### Crystals that contain bismuth: minimum direct gaps

We calculated the minimum direct gaps of 11 crystals that contain bismuth with r2SCAN+D3(BJ), using GPAW 26.7.0. The results are shown in the table below. Before these calculations, the crystal structures had been relaxed with PBEsol. The column with the mean atomic mass is different from the others, because it depends only on the formula and not on any calculation.

| crystal | mean atomic mass (u) | minimum direct gap (eV) |
|---|---|---|
| Na6BiAs (P-6m2) | 53 | 0.31 |
| Al4BiAs3 (P3m1) | 68 | 0.31 |
| Mg3Bi2 (P-3m1) | 98 | 0.49 |
| Na6BiSb (P-6m2) | 59 | 0.60 |
| CuBiTe2 (Pnma) | 132 | 0.76 |
| CuBiS2 (R-3m) | 84 | 1.06 |
| SrMg2Bi2 (P-3m1) | 111 | 1.24 |
| AgBiS2 (R-3m) | 95 | 1.43 |
| Li3Bi (Fm-3m) | 57 | 1.75 |
| LaAl2BiO6 (R32) | 50 | 3.28 |
| CsBiF6 (R-3) | 57 | 4.02 |

The mean atomic mass and the minimum direct gap show no clear connection in these results.